This table covers 11 single layers. The mean nearest-neighbour distance, band gap, ionisation energy and electron affinity shown for each were calculated with r2SCAN, with the unnamed plane-wave code as the code.

| crystal | mean nearest-neighbour distance (Å) | band gap (eV) | ionisation energy (eV) | electron affinity (eV) |
|---|---|---|---|---|
| In2Sb4Te9 | 2.98 | 0.30 | 5.09 | 4.79 |
| HfSe2 | 2.68 | 1.03 | 5.94 | 4.90 |
| ZrSe2 | 2.70 | 0.90 | 6.02 | 5.11 |
| CdPb2Br6 | 2.86 | 3.48 | 7.20 | 3.72 |
| GaAl3N4 | 1.80 | 3.34 | 5.54 | 2.19 |
| GaSe | 2.45 | 2.47 | 6.04 | 3.57 |
| BaSrI2F2 | 2.86 | 5.04 | 7.11 | 2.07 |
| GaAlN2 | 1.80 | 3.19 | 5.53 | 2.34 |
| Sc2SnTe4 | 2.96 | 0.82 | 5.34 | 4.52 |
| MgZnCl4 | 2.47 | 5.33 | 8.30 | 2.97 |
| BiSb3Te4Se2 | 2.97 | 0.88 | 5.23 | 4.34 |

There is a tendency for a larger band gap to come with a smaller electron affinity, with some exceptions. For HfSe2 against Sc2SnTe4 it works the other way: the larger band gap belongs to HfSe2 (1.03 eV against 0.82 eV), but the electron affinity of HfSe2 is larger (4.90 eV against 4.52 eV). On average, the electron affinity is 2.70 eV for the 3 crystals that contain gallium and 4.05 eV for all others.